Crystals of two elements: minimum direct gaps

This table gives minimum direct gaps for 9 crystals of two elements. Calculations done in VASP at the HSE06 level. Relaxation was done separately, with r2SCAN+rVV10. The mean atomic mass column comes from the formula, not from the calculations.

```
crystal           mean atomic mass (u)  minimum direct gap (eV)
BN (P6_3/mmc)                     12.4                    6.031
BN (P-6m2)                        12.4                    5.876
SrO (P4/nmm)                      51.8                    5.028
SnS2 (CdI2 type)                  60.9                    2.763
ZnSe (P4/nmm)                     72.2                    2.750
SnS (Pnma)                        75.4                    1.507
GeSe (P3m1)                       75.8                    1.429
PbS (P4/nmm)                     119.6                    1.406
PbSe (P4/nmm)                    143.1                    1.122
```

Where the mean atomic mass is higher, the minimum direct gap is mostly smaller. 3 crystals contain selenium. Their mean minimum direct gap is 1.767 eV. The others average 3.768 eV. The minimum direct gap of BN (P6_3/mmc) is the largest here, 6.031 eV. That of PbSe is the smallest, 1.122 eV.